Computed mean nearest-neighbour distance, ionisation energy, electron affinity and surface energy for films that contain sulfur

The following table gives calculated values for 17 films that contain sulfur. The mean nearest-neighbour distance, ionisation energy, electron affinity and surface energy were computed with LDA, and all runs were performed with GPAW.

\begin{tabular}{lrrrrrr}
\hline
crystal & crystal structure & film & mean nearest-neighbour distance (Å) & ionisation energy (eV) & electron affinity (eV) & surface energy (J/m²) \\
\hline
NaNbSeS(11-20) & P-6m2 & 6.8 Å & 2.51 & 3.68 & 3.6 & 1.4 \\
Pt2TeSeS2(010) & Cm & 3.8 Å & 2.26 & 5.03 & 4.6 & 0.8 \\
PdPtSe2S2(001) & P2\_1/c & 8.4 Å & 2.26 & 5.00 & 4.9 & 0.7 \\
MgS(10-10) & wurtzite & 13.9 Å & 2.38 & 6.55 & 3.4 & 0.7 \\
Ga2S3(100) & Imm2 & 5.4 Å & 2.20 & 6.30 & 4.3 & 0.7 \\
ZnS(10-10) & wurtzite & 9.7 Å & 2.24 & 6.07 & 3.8 & 0.6 \\
Zn3SeS2(010) & Cc & 11.4 Å & 2.28 & 6.04 & 3.9 & 0.6 \\
Zn2SeS(11-20) & P3m1 & 9.6 Å & 2.29 & 6.02 & 3.8 & 0.5 \\
Ge5Te4S(010) & Cm & 6.1 Å & 2.58 & 4.92 & 4.5 & 0.5 \\
GeSnS2(010) & Cm & 5.8 Å & 2.42 & 4.47 & 4.2 & 0.5 \\
Bi3SbTe4S2(010) & Cm & 8.4 Å & 2.71 & 4.83 & 4.5 & 0.5 \\
AgGaS2(110) & I-42d & 4.0 Å & 2.27 & 6.49 & 4.0 & 0.5 \\
ZnCd2SeS2(010) & Cm & 4.0 Å & 2.31 & 6.02 & 3.9 & 0.4 \\
SnS2(110) & I-42d & 5.7 Å & 2.37 & 6.01 & 4.3 & 0.3 \\
BaSnS2(010) & P2\_1/c & 11.9 Å & 2.66 & 3.91 & 2.2 & 0.3 \\
K2S(111) & antifluorite & 12.5 Å & 3.11 & 3.50 & 1.3 & 0.2 \\
Hg2TeS(11-20) & R3m & 4.3 Å & 2.52 & 5.37 & 4.1 & 0.2 \\
\hline
\end{tabular}

Crystals with a higher ionisation energy tend to have a smaller mean nearest-neighbour distance, although the relation is not strict. This does not hold for MgS(10-10) and Pt2TeSeS2(010). The ionisation energy is 6.55 eV for MgS(10-10) and 5.03 eV for Pt2TeSeS2(010), while the mean nearest-neighbour distance is 2.38 Å and 2.26 Å, so the mean nearest-neighbour distance of MgS(10-10) is larger. The ionisation energy ranges from 3.50 eV for K2S(111) to 6.55 eV for MgS(10-10).